For 15 crystals of three elements I have computed the band gaps with r2SCAN+rVV10, using VASP. The results are collected in the table below. The crystal structures used here had previously been relaxed with r2SCAN. I have included the mean atomic mass for reference. It is taken from the formula, not computed.

| crystal | band gap (eV) | mean atomic mass (u) |
|---|---|---|
| CsClO3 (R3m) | 5.8 | 43.27 |
| SrZrO3 (P4/mbm) | 3.8 | 45.37 |
| Li3SbO4 (P-43n) | 3.0 | 25.82 |
| Mg4PBr5 (P-62m) | 2.6 | 52.77 |
| CsGeI3 (Pnma) | 2.4 | 117.25 |
| Cd3Te2S (Cm) | 0.7 | 104.08 |
| SrZrN2 (R-3m) | 0.6 | 51.71 |
| MgHg4S5 (I-4) | 0.5 | 98.70 |
| Al3PN2 (Imm2) | 0.0 | 23.32 |
| TiFe2O4 (spinel) | 0.0 | 31.94 |
| FeNi2Pd (R3m) | 0.0 | 69.91 |
| Al3NiPt (P3m1) | 0.0 | 66.94 |
| Pt7Si2Ge2 (P3m1) | 0.0 | 142.45 |
| Zr2CN (P-3m1) | 0.0 | 52.12 |
| RbCuCl3 (P6_3/mmc) | 0.0 | 51.07 |

The band gap gives little indication of the mean atomic mass here. The two do not appear to be related in any clear way. The mean band gap is 3.1 eV for the 4 crystals that contain oxygen and 0.6 eV for all the others.